Each row of the table below is one of 13 hydrogen interstitials. The columns give the defect formation energy and maximum gap near the Fermi level, which we calculated with PBE+D3(BJ) in VASP.

```
crystal    crystal structure                            defect  defect formation energy (eV)  max. gap near the Fermi level (eV)
GaSe                     R3m  H interstitial, cell of 29 atoms                          1.48                                0.61
Pb2I3Cl                 P3m1  H interstitial, cell of 37 atoms                          2.12                                1.77
Mo4Se3S5                  Pm  H interstitial, cell of 25 atoms                          1.24                                0.45
WS2                 P6_3/mmc  H interstitial, cell of 25 atoms                          1.67                                0.53
HfS2                  P6_3mc  H interstitial, cell of 25 atoms                          0.75                                0.77
GaInSeS                  R3m  H interstitial, cell of 29 atoms                          1.32                                0.43
ZrHf2S6                 C2/m  H interstitial, cell of 28 atoms                          0.67                                0.83
LaIO                  P4/nmm  H interstitial, cell of 25 atoms                          2.75                                3.14
ZrHfSn2S8               P3m1  H interstitial, cell of 37 atoms                          0.59                                0.70
GaInSe2                  R3m  H interstitial, cell of 29 atoms                          1.38                                0.26
Ga8Se7S                 P3m1  H interstitial, cell of 49 atoms                          1.48                                0.70
MgPb3I8                 P2/m  H interstitial, cell of 25 atoms                          2.01                                1.35
BiF5                    I4/m  H interstitial, cell of 25 atoms                         -1.90                                3.63
```

We looked for a trend between the maximum gap near the Fermi level and the defect formation energy and did not find one in this table. The defect energies were for neutral defects, with atoms exchanged with the pure elements.